Crystals of space group P4/nmm that contain oxygen: formation energy and band gap

The following table gives the formation energy and band gap of 10 crystals of space group P4/nmm that contain oxygen, as calculated with PBEsol in GPAW. The mean atomic mass required no calculation of the crystal and was obtained from the formula alone.

| crystal | formation energy (eV/atom) | band gap (eV) | mean atomic mass (u) |
|---|---|---|---|
| MgPbO2 | -1.721 | 1.79 | 66 |
| Bi2Se2O | -0.665 | 0.70 | 118 |
| LaNiAsO | -1.908 | 0.00 | 72 |
| Na2InH4IO4 | -1.321 | 3.14 | 30 |
| Na2InH4BrO4 | -1.364 | 3.33 | 26 |
| KSrHfBiO6 | -2.263 | 0.00 | 61 |
| VCuTeO | -0.784 | 0.00 | 65 |
| BaSrZrHfO6 | -3.375 | 3.37 | 59 |
| Na2InH4ClO4 | -1.383 | 3.38 | 22 |
| CaCeSbO | -1.769 | 0.00 | 79 |

The series Na2InH4ClO4 3.38 eV, Na2InH4BrO4 3.33 eV, Na2InH4IO4 3.14 eV showed a band gap that fell with each step down the group. The mean atomic mass and the band gap tended to move in opposite directions: where the mean atomic mass was higher, the band gap was usually smaller. A comparison of Bi2Se2O and KSrHfBiO6 gave a contrary result: Bi2Se2O had a higher mean atomic mass (118 u, against 61 u for KSrHfBiO6), but its band gap was larger (0.70 eV, against 0.00 eV). A mean band gap of 3.28 eV was found for the 3 crystals that contain indium, and one of 0.84 eV for the rest.